Computed volume per atom and density across crystals of space group P-3m1 that contain iridium

Calculations with PBE in the unnamed plane-wave code give the volume per atom and density shown here. The set holds 7 crystals of space group P-3m1 that contain iridium. The calculations do not give the mean atomic mass. It follows directly from the formula. Expect slightly too low densities here. PBE usually gives volumes a little larger than measured.

| crystal | mean atomic mass (u) | volume per atom (Å³) | density (g/cm³) |
|---|---|---|---|
| Ir3O2 | 122 | 13.1 | 15.4 |
| IrRu2 | 131 | 14.1 | 15.5 |
| Ir3Ru2 | 156 | 14.3 | 18.1 |
| RhIr2 | 162 | 14.4 | 18.7 |
| NiPdIrWMo | 127 | 14.6 | 14.5 |
| PtIr4 | 193 | 14.8 | 21.7 |
| Pt3Ir4 | 193 | 15.0 | 21.4 |

Compare the two ends. Pt3Ir4 shows the largest volume per atom, 15.0 Å³. Ir3O2 shows the smallest volume per atom, 13.1 Å³. As a rule, a larger volume per atom goes with a higher mean atomic mass. Some crystals may not follow it. One exception is NiPdIrWMo compared with Ir3Ru2. The volume per atom of NiPdIrWMo is larger (14.6 Å³ against 14.3 Å³). Its mean atomic mass, 127 u, is still lower than the 156 u of Ir3Ru2.